Results: elastic constant C13 and maximum zone-centre phonon frequency without LO shift of crystals that contain silver

This page collects the elastic constant C13 and maximum zone-centre phonon frequency without LO shift of 7 crystals that contain silver, as calculated with PET-OMat-S in UPET. No calculation is needed for the mean atomic mass, which is fixed by the chemical formula.

\begin{tabular}{lrrr}
\hline
crystal & mean atomic mass (u) & C13 (GPa) & max. phonon at Γ, no LO shift (cm⁻¹) \\
\hline
NiAg2Au4Pt (P4/mmm) & 157.17 & 133 & 180 \\
Al4Ni2CuAg (P4/mmm) & 49.59 & 123 & 318 \\
In3Ag5 (P-3m1) & 110.48 & 44 & 153 \\
Zn5AlAgSn (R3m) & 72.56 & 42 & 209 \\
In4CuAg (I422) & 105.12 & 49 & 162 \\
NbAlAgRu (I-4m2) & 82.21 & 126 & 278 \\
Ti2Cu2Ag (R3m) & 66.14 & 85 & 241 \\
\hline
\end{tabular}

Al4Ni2CuAg has the highest maximum zone-centre phonon frequency without LO shift in the table, at 318 cm⁻¹, while In3Ag5 has the lowest maximum zone-centre phonon frequency without LO shift, at 153 cm⁻¹. A higher mean atomic mass tends to go with a lower maximum zone-centre phonon frequency without LO shift, although not in every case. Comparing NiAg2Au4Pt and In3Ag5 shows an exception. The mean atomic mass is higher for NiAg2Au4Pt (157.17 u) than for In3Ag5 (110.48 u). The maximum zone-centre phonon frequency without LO shift, however, is higher for NiAg2Au4Pt (180 cm⁻¹) than for In3Ag5 (153 cm⁻¹).